**Crystals of space group P2/m that contain indium, calculated band gap, formation energy and mean nearest-neighbour distance**

Logged here are 20 crystals of space group P2/m that contain indium with their band gap, formation energy and mean nearest-neighbour distance, computed at the r2SCAN level using VASP 6.6.1.

```
crystal,band gap (eV),formation energy (eV/atom),mean nearest-neighbour distance (Å)
In3SbAs2,0.0,-0.0953,2.86
InAgAu2Sn4,0.0,-0.0127,2.83
TaNb2In,0.0,0.1920,2.79
InAu2PdSn4,0.0,-0.1724,2.76
InCuAu2Sn4,0.0,-0.0370,2.72
In4Cu7Au,0.0,0.0150,2.65
In4Ni7Au,0.0,-0.0764,2.57
InCdS2Cl,1.1,-0.7511,2.57
ScInAg2S4,1.3,-0.9606,2.41
Y6ScInN8,0.9,-1.7688,2.39
YSc4InN6,0.9,-1.7699,2.27
Y2Sc2AlInN6,1.2,-1.4769,2.26
Sc5InN6,0.9,-1.8189,2.25
AlIn5N6,0.8,-0.1159,2.24
Sc2GaInN4,2.0,-1.0814,2.22
YScAlInN4,1.9,-1.2881,2.20
Sc2AlInN4,1.8,-1.3409,2.18
ScAl2In3N6,1.5,-0.6575,2.17
Ga5InN6,0.5,-0.1197,2.11
Al5InN6,4.2,-1.1271,2.03
```

Mean band gap: 1.9 eV for the 6 crystals that contain aluminium, 0.5 eV for all the others. Where the mean nearest-neighbour distance is larger, the band gap is mostly smaller, though not in every case. ScInAg2S4 goes against this: its mean nearest-neighbour distance is larger than that of Ga5InN6 (2.41 Å against 2.11 Å), yet its band gap is larger (1.3 eV against 0.5 eV). Another pair that goes against the trend is InCdS2Cl and AlIn5N6. The mean nearest-neighbour distance of InCdS2Cl is larger (2.57 Å vs 2.24 Å), but its band gap of 1.1 eV is larger than the 0.8 eV of AlIn5N6.

Not all of these crystals need exist outside calculations. Some are purely hypothetical, and these results say nothing about whether they can be made.